Calculated elastic constant C44, volume per atom and Debye temperature of crystals that contain ruthenium

Calculations with PET-MAD-S 1.6 in UPET 0.3.1 were carried out for 9 crystals that contain ruthenium, and the resulting elastic constant C44, volume per atom and Debye temperature are collected below.

| crystal | structure | C44 (GPa) | volume per atom (Å³) | elastic Debye temperature (K) |
|---|---|---|---|---|
| Hf3Ru2 | P6_3/m | 33.2 | 19.473 | 197.35 |
| TaNbRu2 | P4/mmm | 33.7 | 15.912 | 267.02 |
| Ti2AlRu | P3m1 | 41.8 | 15.910 | 396.28 |
| TiAgRu2 | P4/mmm | 67.0 | 15.037 | 317.35 |
| TiRu2Mo | P4/mmm | 81.4 | 14.602 | 370.51 |
| TiAlRhRu | P4mm | 84.7 | 14.003 | 484.35 |
| TaAlRu2 | Heusler | 109.0 | 14.530 | 435.26 |
| Ti3Al2RuN2 | P3m1 | 120.2 | 13.015 | 628.44 |
| AlRu | CsCl type | 124.0 | 13.242 | 513.46 |

Crystals with a higher elastic constant C44 tend to have a smaller volume per atom, though not without exceptions. The tendency does not hold for TaAlRu2 compared with TiAlRhRu. With elastic constant C44 values of 109.0 GPa and 84.7 GPa, their volumes per atom are 14.530 Å³ and 14.003 Å³, so the volume per atom of TaAlRu2 is larger. At the ends of the range of the volume per atom stand Hf3Ru2 (19.473 Å³) and Ti3Al2RuN2 (13.015 Å³).